The following 12 crystals of the Cu3Au type are shown with transverse speed of sound and Poisson's ratio. The calculations used rev-vdW-DF2 and were run in VASP.

```
crystal  transverse speed of sound (km/s)  Poisson's ratio
MgGa3                                 1.5             0.39
LiGa3                                 1.8             0.33
Pd3Pt                                 1.9             0.39
LuGa3                                 2.1             0.27
Cu3Pt                                 2.1             0.35
NiPt3                                 2.2             0.34
MnPt3                                 2.3             0.32
NiPd3                                 2.3             0.35
YGa3                                  2.5             0.26
TiZn3                                 2.6             0.31
Zn3Mo                                 3.0             0.27
PtRu3                                 3.6             0.24
```

Most pairs of crystals follow one pattern. The one with the higher transverse speed of sound has the lower Poisson's ratio. An exception is NiPd3. It has a higher transverse speed of sound than LuGa3 (2.3 km/s and 2.1 km/s), yet a higher Poisson's ratio (0.35 and 0.27). Cu3Pt against LiGa3 is a further exception. For Cu3Pt the transverse speed of sound is 2.1 km/s, for LiGa3 it is 1.8 km/s, so Cu3Pt has the higher transverse speed of sound. The Poisson's ratio of Cu3Pt is 0.35, which is higher than 0.33.